This exercise uses calculated data for 7 crystals of space group R3m that contain carbon. The table gives mean nearest-neighbour distance and formation energy, obtained with AM05 in VASP. Note on the mass column: it comes from the formula alone, not from the calculations.

```
crystal      mean nearest-neighbour distance (Å)  mean atomic mass (u)  formation energy (eV/atom)
Ti3VWC5                                    2.123                 43.84                      -0.643
SiC                                        1.884                 20.05                      -0.261
ZrSiC2                                     1.969                 35.83                       0.054
Ge2SnC                                     2.172                 69.00                       0.492
TiSiC2                                     1.927                 24.99                      -0.047
HfSiC2                                     1.962                 57.65                      -0.002
Hf2Sn2Pb3C3                                2.407                125.20                       0.991
```

The largest mean nearest-neighbour distance in the table belongs to Hf2Sn2Pb3C3, at 2.407 Å. The smallest belongs to SiC, at 1.884 Å. The mean atomic mass and the mean nearest-neighbour distance go roughly hand in hand here. A higher mean atomic mass generally comes with a larger mean nearest-neighbour distance. HfSiC2 and Ti3VWC5 run against this tendency. Although HfSiC2 has the higher mean atomic mass (57.65 u, compared with 43.84 u for Ti3VWC5), its mean nearest-neighbour distance of 1.962 Å is smaller than the 2.123 Å of Ti3VWC5. A group series is TiSiC2 1.927 Å, ZrSiC2 1.969 Å, HfSiC2 1.962 Å. Here one element moves down its group. The mean nearest-neighbour distance, however, follows no steady trend.